# Density of states near the Fermi level and volume per atom for crystals that contain silicon

Here we look at 7 crystals that contain silicon. For each one, the table gives the density of states near the Fermi level and volume per atom, calculated with r2SCAN using the unnamed plane-wave code.

```
crystal,DOS within 0.2 eV of the Fermi level (states/eV per atom),volume per atom (Å³)
Nb4Si2CN (P-3m1),0.36,13.82
NiPtSiGe (P2_1/m),0.35,14.26
NbV2Si6 (C222),0.47,13.25
NiPtSi (half-Heusler),0.58,14.37
Zn3SiS (P3m1),0.15,18.82
PdPtSiGe (Pmn2_1),0.25,15.63
Si3Ge4Pb (R3m),0.12,23.61
```

The density of states near the Fermi level and the volume per atom tend to move in opposite directions: where the density of states near the Fermi level is higher, the volume per atom is mostly smaller. NiPtSi and Nb4Si2CN go against this. With 0.58 states/eV per atom, NiPtSi has the higher density of states near the Fermi level (for Nb4Si2CN it is 0.36 states/eV per atom), but the volume per atom of NiPtSi, 14.37 Å³, is larger than that of Nb4Si2CN, 13.82 Å³. Of all the crystals in the table, Si3Ge4Pb has the largest volume per atom, 23.61 Å³, and NbV2Si6 has the smallest, 13.25 Å³.